## Computed volume per atom and formation energy, crystals of two elements

The volume per atom and formation energy shown here were calculated for 7 crystals of two elements with MACE 0.3.16 at the MACE-MPA-0 level. Mean atomic mass follows from the formula alone and is not a result of the calculations.

\begin{tabular}{lrrrr}
\hline
crystal & structure & volume per atom (Å³) & mean atomic mass (u) & formation energy (eV/atom) \\
\hline
SiC & Cm & 10.820 & 20.0 & 0.3907 \\
Al4Co3 & Cm & 12.885 & 40.7 & -0.3460 \\
Si5Sn & Imm2 & 22.762 & 43.2 & 0.0695 \\
TiMo2 & CdI2 type & 15.839 & 79.9 & -0.1435 \\
GeSb & zinc blende & 33.582 & 97.2 & 0.2556 \\
Mo3Sn & Pm-3n & 16.620 & 101.6 & 0.0444 \\
Hf3Sb2 & R-3m & 24.174 & 155.8 & -0.3121 \\
\hline
\end{tabular}

In general, the mean atomic mass increases with the volume per atom, though not in every case. The trend does not always hold. Si5Sn has a larger volume per atom than TiMo2 (22.762 Å³ against 15.839 Å³), yet its mean atomic mass is lower: 43.2 u compared with 79.9 u.